### The density, minimum optical phonon frequency, mean nearest-neighbour distance and bulk modulus of crystals that contain indium

For 13 crystals that contain indium, the density, minimum optical phonon frequency, mean nearest-neighbour distance and bulk modulus were calculated with WC, using SIESTA, and are collected in the table below.

| crystal | structure | density (g/cm³) | min. optical phonon at Γ (cm⁻¹) | mean nearest-neighbour distance (Å) | bulk modulus (GPa) |
|---|---|---|---|---|---|
| YIn2N3 | P-3m1 | 7.48 | 102.30 | 2.37 | 173 |
| CaIn2C2 | P2/m | 5.43 | -157.70 | 2.28 | 78 |
| AlIn3P4 | P-43m | 4.20 | 63.47 | 2.46 | 71 |
| Al2GaInSe6 | R3 | 5.30 | 73.01 | 2.56 | 70 |
| AlInSbP | P-4m2 | 4.46 | 44.48 | 2.55 | 60 |
| Al2In | CdI2 type | 4.72 | 40.63 | 2.91 | 58 |
| GaIn2SbAs2 | Imm2 | 5.48 | 50.04 | 2.57 | 54 |
| In2SbP | P-4m2 | 5.24 | 45.73 | 2.66 | 52 |
| In4Sb3P | P-4m2 | 5.46 | 33.71 | 2.74 | 47 |
| GaInSb2 | P3m1 | 5.53 | 30.44 | 2.71 | 46 |
| InSb | wurtzite | 5.58 | 28.31 | 2.84 | 43 |
| In3Pb | Cmmm | 8.39 | 24.91 | 3.28 | 42 |
| BaIn3 | Cu3Au type | 6.63 | 30.31 | 3.49 | 33 |

No crystal in the table has a bulk modulus above that of YIn2N3, which is 173 GPa, and none has one below that of BaIn3, which is 33 GPa. The bulk modulus mostly runs against the mean nearest-neighbour distance: crystals with a larger mean nearest-neighbour distance generally show a lower bulk modulus. Compare Al2In with GaInSb2: the mean nearest-neighbour distance is larger for Al2In (2.91 Å) than for GaInSb2 (2.71 Å), while the bulk modulus of Al2In (58 GPa) is higher than that of GaInSb2 (46 GPa). This is an exception to the tendency. The phonon frequencies in the table follow one convention: a negative number stands for an imaginary frequency, and an imaginary frequency means that the structure is unstable in this form.